Below you will find 11 crystals of space group I-4 that contain oxygen, each with its band gap and effective electron mass. These numbers were calculated, not measured: the method is PBE, and the program is VASP.

```
crystal     band gap (eV)  electron mass (mₑ)
LiCdAsO4             2.56               0.462
LiZrHfBiO6           2.26               0.486
AlPO4                5.65               0.564
LiSiBO4              6.45               0.566
GaPO4                4.64               0.573
BPO4                 7.26               0.580
InAgW2O8             0.84               0.779
NaLaZrHfO6           3.80               1.305
NaLaW2O8             4.05               1.802
VAlSn2O8             1.47               2.130
LaScTa2O8            3.77               3.140
```

Knowing the band gap of a crystal here does not tell you much about its effective electron mass. Averaged over the 3 crystals that contain phosphorus, the band gap is 5.85 eV. Over all the others, it is 3.15 eV. For BPO4 7.26 eV, AlPO4 5.65 eV, GaPO4 4.64 eV, where one element moves down its group and the rest stays the same, the band gap drops from each crystal to the next.